Values of formation energy and volume per atom for crystals of space group P6_3/mmc

Below are 11 crystals of space group P6_3/mmc. Their formation energy and volume per atom come from calculations with PBE, run in the unnamed code. Keep in mind that the mean atomic mass is fixed by the formula. It is not an outcome of the calculations.

```
crystal   formation energy (eV/atom)  volume per atom (Å³)  mean atomic mass (u)
CaIF                         -2.6839                  37.7                    62
Ba3BAsO3                     -2.3001                  23.4                    68
Na2O                         -1.0459                  13.7                    21
TaInS2                       -0.8827                  21.6                    90
Ba3SbN                       -0.8695                  33.7                   110
TaSnS2                       -0.8635                  21.3                    91
Zr2SnC                       -0.8442                  18.2                    78
Ir3Mo                        -0.3366                  14.6                   168
Rh3Mo                        -0.2588                  14.3                   101
Co3Mo                        -0.0610                  11.5                    68
Ru3Mo                        -0.0582                  14.2                   100
```

Most crystals with a larger volume per atom have a lower formation energy. This is a tendency, not a strict rule. Not every pair fits. Compare Zr2SnC (volume per atom 18.2 Å³, formation energy -0.8442 eV/atom) with Na2O (volume per atom 13.7 Å³, formation energy -1.0459 eV/atom). The volume per atom is larger for Zr2SnC, and yet the formation energy is higher.